**Crystals of space group C2/c: calculated formation energy, maximum atomic spin moment and volume per atom**

This table holds the formation energy, maximum atomic spin moment and volume per atom that I calculated for 10 crystals of space group C2/c. The calculations were done with PBE+U in VASP. The column with the mean atomic mass comes from the formulas, not from the calculations.

```
crystal     formation energy (eV/atom)  mean atomic mass (u)  max. spin moment of an atom (μB)  volume per atom (Å³)
Cs2V2O5F2                        −2.61                  44.2                               0.0                 22.84
NiSnF4                           −2.40                  42.2                               1.8                 15.91
BaCr2Ga2O7                       −2.32                  41.1                               2.9                 16.02
CaFeSi2O6                        −3.02                  24.8                               3.8                 11.72
CsFeCoF6                         −2.72                  40.2                               4.4                 16.50
Nb2CrCu2O8                       −2.25                  37.9                               2.9                 11.44
Cs4VO4                           −1.95                  71.8                               0.9                 25.88
Ta2Zn2CrO8                       −2.65                  51.7                               3.7                 11.97
Li2VCrO4                         −2.44                  22.6                               3.0                  9.37
MnAgSi2O6                        −2.43                  31.5                               4.0                 11.71
```

As a rule, the volume per atom is larger where the mean atomic mass is higher, though not in every case. This does not hold for Ta2Zn2CrO8 and CsFeCoF6. Although Ta2Zn2CrO8 has the higher mean atomic mass (51.7 u against 40.2 u), its volume per atom of 11.97 Å³ is smaller than that of CsFeCoF6, 16.50 Å³. Likewise, Nb2CrCu2O8 does not follow the tendency when compared with CaFeSi2O6. With 37.9 u it has the higher mean atomic mass (against 24.8 u for CaFeSi2O6), while its volume per atom is smaller than that of CaFeSi2O6, at 11.44 Å³ versus 11.72 Å³. The largest volume per atom in the table belongs to Cs4VO4 (25.88 Å³), the smallest to Li2VCrO4 (9.37 Å³). For the 3 crystals that contain caesium, the volume per atom averages 21.74 Å³. For all other crystals in the table it averages 12.59 Å³.